For 8 crystals that contain zinc, the band gap and effective electron mass were calculated with MS2. The program used was VASP. The table below shows the results. The crystal structures were relaxed beforehand with a different method, PBE. The column with the mean atomic mass was not calculated. It is obtained from the formula of each crystal.

```
crystal            band gap (eV)  mean atomic mass (u)  electron mass (mₑ)
MgZn2CdO4 (Amm2)            0.76                  41.4               0.181
ZnHgSiTe4 (I-4)             1.30                 114.9               0.146
MgZnCd2Te4 (Cm)             1.34                 103.1               0.115
Mg2Zn5CdSe8 (R3m)           1.35                  70.0               0.128
ZnHgSiSe4 (I-4)             1.51                  87.1               0.171
Zn4SeS3 (R3m)               1.80                  54.6               0.164
ZnHgSiS4 (I-4)              2.04                  60.3               0.249
Mg5ZnO6 (P2/m)              3.63                  23.6               0.316
```

- Crystals with a higher mean atomic mass mostly have a smaller effective electron mass. This is a tendency, not a strict rule.
- ZnHgSiTe4 and MgZnCd2Te4 do not follow this tendency. ZnHgSiTe4 has the higher mean atomic mass (114.9 u against 103.1 u), but its effective electron mass is larger (0.146 mₑ against 0.115 mₑ).
- Averaged over the 3 crystals that contain cadmium, the effective electron mass is 0.141 mₑ. Averaged over the rest, it is 0.209 mₑ.